The table below lists the density of states near the Fermi level and mean nearest-neighbour distance of 17 films with (110) faces, all calculated with LDA in CP2K.

| crystal | crystal structure | film | DOS within 0.2 eV of the Fermi level (states/eV per atom) | mean nearest-neighbour distance (Å) |
|---|---|---|---|---|
| MgIn(110) | P4/mmm | 11.6 Å | 0.457 | 3.13 |
| Sn(110) | – | 12 Å, Sn at the surface | 0.594 | 2.96 |
| GeSn2(110) | – | 12 Å, Ge at the surface | 0.700 | 2.83 |
| Al(110) | – | 10 Å, Al at the surface | 0.499 | 2.74 |
| AlSb(110) | Cmcm | 12.5 Å | 0.441 | 2.71 |
| Mo(110) | bcc | 8.9 Å | 0.907 | 2.63 |
| MgNi(110) | CsCl type | 6.4 Å | 0.499 | 2.51 |
| Si2Sn(110) | I4_1/amd | 7.0 Å | 0.395 | 2.46 |
| TiMoSi4(110) | F222 | 8.1 Å | 0.503 | 2.46 |
| AlNi(110) | CsCl type | 4.0 Å | 0.659 | 2.42 |
| Al5Ni2(110) | – | 10 Å, Ni at the surface | 0.487 | 2.37 |
| NiSi(110) | Pmmn | 11.0 Å | 0.214 | 2.28 |
| CoSi2(110) | fluorite | 7.5 Å | 0.636 | 2.27 |
| CoNiSi4(110) | I4_1/amd | 3.8 Å | 0.501 | 2.26 |
| TiN(110) | rock salt | 8.9 Å | 0.365 | 2.02 |
| V2CN(110) | P4/mmm | 8.3 Å | 0.768 | 1.96 |
| LaC2(110) | I4/mmm | 11.2 Å | 0.316 | 1.72 |

The mean nearest-neighbour distance does not follow the density of states near the Fermi level in any obvious way in this set. Of the crystals in the table, MgIn(110) has the largest mean nearest-neighbour distance (3.13 Å) and LaC2(110) the smallest mean nearest-neighbour distance (1.72 Å).